## Results for crystals of four elements: effective electron mass, volume per atom and effective hole mass

The following 15 crystals of four elements were calculated with r2SCAN+rVV10 in VASP, and the table gives their effective electron mass, volume per atom and effective hole mass.

| crystal | structure | electron mass (mₑ) | volume per atom (Å³) | hole mass (mₑ) |
|---|---|---|---|---|
| ScInSi2O7 | C2 | 0.54 | 11.72 | 2.38 |
| CaCdC2O6 | R-3 | 0.81 | 11.78 | 2.00 |
| Ba2ZrTiO6 | P4/mmm | 0.66 | 13.85 | 1.33 |
| W4Te3Se4S | Pm | 0.48 | 22.43 | 1.02 |
| LaScAl2O6 | P4/mmm | 0.81 | 10.06 | 0.85 |
| Na2AlGaS4 | I-4 | 0.31 | 22.08 | 0.73 |
| PtSn3SeS7 | P3m1 | 0.49 | 22.46 | 0.59 |
| GeBiSbTe4 | Pm | 0.21 | 32.06 | 0.57 |
| ScTaSn2O6 | Pmm2 | 0.34 | 13.62 | 0.49 |
| AlGaAu2S4 | I-4 | 0.14 | 20.71 | 0.46 |
| YSc2InN4 | P2/m | 0.33 | 12.50 | 0.44 |
| Ge3SnTeSe3 | Pm | 0.49 | 25.94 | 0.38 |
| ScGeBi3Te7 | P3m1 | 0.23 | 32.62 | 0.28 |
| Pb4As2Te2S5 | R-3m | 0.20 | 26.03 | 0.28 |
| AsPTe2Se | R3m | 0.11 | 25.52 | 0.24 |

There is a tendency for the effective hole mass to be smaller in crystals whose volume per atom is larger, with some exceptions. The tendency does not hold for W4Te3Se4S compared with YSc2InN4. With a larger volume per atom (22.43 Å³, against 12.50 Å³ for YSc2InN4), W4Te3Se4S has a larger effective hole mass, 1.02 mₑ against 0.44 mₑ. Splitting the table by whether the crystals contain germanium gives mean volumes per atom of 30.21 Å³ for those 3 crystals and 17.73 Å³ for the others. The largest volume per atom in the table belongs to ScGeBi3Te7 (32.62 Å³), the smallest to LaScAl2O6 (10.06 Å³).